Calculated mean nearest-neighbour distance, Young's modulus, elastic constant C33 and bulk modulus of crystals of space group P4/mmm that contain tungsten

We calculated the mean nearest-neighbour distance, Young's modulus, elastic constant C33 and bulk modulus of 11 crystals of space group P4/mmm that contain tungsten with PET-OMat-S, running UPET 0.3.1, and the values are set out in the table below.

| crystal | mean nearest-neighbour distance (Å) | Young's modulus (GPa) | C33 (GPa) | bulk modulus (GPa) |
|---|---|---|---|---|
| WSeO6 | 1.87 | 266.85 | 432.3 | 146 |
| CrWO6 | 1.90 | 239.84 | 361.7 | 141 |
| ReWO6 | 1.91 | 337.20 | 597.9 | 226 |
| K2WSnO6 | 2.14 | 225.15 | 203.8 | 136 |
| ZrWC2 | 2.24 | 422.13 | 638.1 | 273 |
| MnW | 2.60 | 125.52 | 265.4 | 238 |
| Ti2NiW | 2.68 | 141.21 | 247.2 | 164 |
| Re3W | 2.72 | 219.15 | 377.6 | 330 |
| Ga5PtW2 | 2.72 | 120.40 | 229.3 | 149 |
| Pt2WMo | 2.73 | 354.42 | 435.2 | 270 |
| Ta3W | 2.84 | 113.50 | 267.6 | 207 |

The values of the elastic constant C33 spanned the range between K2WSnO6, with 203.8 GPa, and ZrWC2, with 638.1 GPa. Where the Young's modulus was higher, the elastic constant C33 was mostly higher too. One exception was K2WSnO6: its Young's modulus was higher than that of Ta3W (225.15 GPa against 113.50 GPa), yet its elastic constant C33, 203.8 GPa, was lower than the 267.6 GPa of Ta3W.